### Survey of density of states near the Fermi level, change in volume per atom and distance to the site's neighbours in point defects in crystals that contain germanium

Listed below are 8 point defects in crystals that contain germanium with their density of states near the Fermi level, change in volume per atom and distance to the site's neighbours. All values were computed with PBEsol using VASP 6.6.1.

```
crystal   crystal structure                      defect  DOS within 0.4 eV of the Fermi level (states/eV per atom)  change in volume (%)  mean distance to neighbours (Å)
Si2GeC2                 R3m                    8.33% In                                                      0.085                  3.52                           2.2015
SiGeSn2                 R3m                      25% Sb                                                      0.268                  1.72                           2.6212
Ca2GeSn                Amm2                    12.5% In                                                      0.438                  0.22                           2.7443
Ge5Sn3               Pmc2_1                      10% As                                                      0.185                  1.15                           2.5809
Si3GeC2               I-4m2  As-doped, cell of 30 atoms                                                      0.178                  0.75                           2.3224
W2Si3Ge                Amm2                      25% Bi                                                      0.196                  3.47                           2.7582
Si2GeC                   Cm                     12.5% N                                                      0.124                  0.41                           2.0611
CuAg5Ge2               Pmm2                      25% Zn                                                      0.299                 -1.37                           2.7903
```

Crystals with a larger distance to the site's neighbours tend to have a higher density of states near the Fermi level as well. Si2GeC2 with 8.33% In and Si2GeC with 12.5% N depart from this. Si2GeC2 with 8.33% In has the larger distance to the site's neighbours (2.2015 Å against 2.0611 Å), yet its density of states near the Fermi level is lower (0.085 states/eV per atom against 0.124 states/eV per atom). Averaged over the 3 crystals that contain carbon, the density of states near the Fermi level is 0.129 states/eV per atom. The remaining crystals average 0.277 states/eV per atom.